## Volume per atom, formation energy, density of states near the Fermi level and density in crystals that contain oxygen

The table lists the volume per atom, formation energy, density of states near the Fermi level and density of 10 crystals that contain oxygen, all calculated with r2SCAN in the unnamed plane-wave code.

```
crystal       structure  volume per atom (Å³)  formation energy (eV/atom)  DOS within 0.2 eV of the Fermi level (states/eV per atom)  density (g/cm³)
CaPdS2O            Cmcm                17.501                      -1.053                                                       0.43            4.301
Sr2Ti2Sb2OF2     I4/mmm                19.661                      -2.471                                                       0.39            5.335
NbWO5              I4mm                18.304                      -2.364                                                       0.27            4.623
BaRu2O6           P-31m                14.775                      -1.586                                                       0.59            5.438
Sr2CrMoO6         Fm-3m                11.941                      -2.777                                                       0.23            5.829
BaNb2PbO6        P4/mmm                13.574                      -2.643                                                       0.30            7.662
KCa2OsO6          Fm-3m                14.765                      -1.745                                                       0.35            4.560
NiCuO2           I4_122                10.179                      -0.883                                                       0.64            6.290
Sc2O           I4_1/amd                15.504                      -2.168                                                       0.58            3.781
Sr2ZrRuO6          I4/m                12.995                      -2.824                                                       0.28            5.923
```

Crystals with a larger volume per atom mostly have a lower density. The tendency fails for Sr2Ti2Sb2OF2 against Sc2O: the volume per atom of Sr2Ti2Sb2OF2 is larger (19.661 Å³ versus 15.504 Å³), and still its density is higher (5.335 g/cm³ versus 3.781 g/cm³). Why is Sr2Ti2Sb2OF2 denser than Sc2O although its atoms take up more room? Density equals mean atomic mass over volume per atom, and the mean atomic mass of Sr2Ti2Sb2OF2 is 63 u, against 35 u for Sc2O. That difference in mass more than makes up for the larger volume. The density ranges from 3.781 g/cm³ for Sc2O to 7.662 g/cm³ for BaNb2PbO6.